# Computed mean nearest-neighbour distance and surface energy for films that contain zirconium

The table lists the mean nearest-neighbour distance and surface energy of 12 films that contain zirconium, calculated with SevenNet-0 in SevenNet.

```
crystal          crystal structure    film  mean nearest-neighbour distance (Å)  surface energy (J/m²)
ZrTiO4(100)                 Pmn2_1   7.8 Å                               1.8682                   0.43
Zr2Ti2CrN5(010)               Immm   4.4 Å                               1.9770                   1.18
ZrGa3(100)                  I4/mmm   5.8 Å                               2.8032                   1.20
Zr3Hf(11-20)                 P-6m2   9.5 Å                               2.9465                   1.59
Zr2Fe(101)                  I4/mcm   6.3 Å                               2.6321                   1.64
ZrGe(100)                     Pnma  10.6 Å                               2.7165                   1.79
ZrHf2CN(11-20)                 R3m   8.1 Å                               2.1520                   2.06
ZrHfN2(010)                   C2/m   4.7 Å                               2.1194                   2.08
ZrHf3N4(100)                  Imm2   7.9 Å                               2.1822                   2.09
ZrRu2(10-10)              P6_3/mmc   4.4 Å                               2.6366                   2.20
ZrB2(10-11)                 P6/mmm   6.5 Å                               2.0073                   2.34
ZrHf2C3(10-10)               P-3m1   8.5 Å                               2.2282                   3.63
```

The largest mean nearest-neighbour distance belongs to Zr3Hf(11-20) (2.9465 Å), the smallest to ZrTiO4(100) (1.8682 Å). The data give no clear link between the mean nearest-neighbour distance and the surface energy.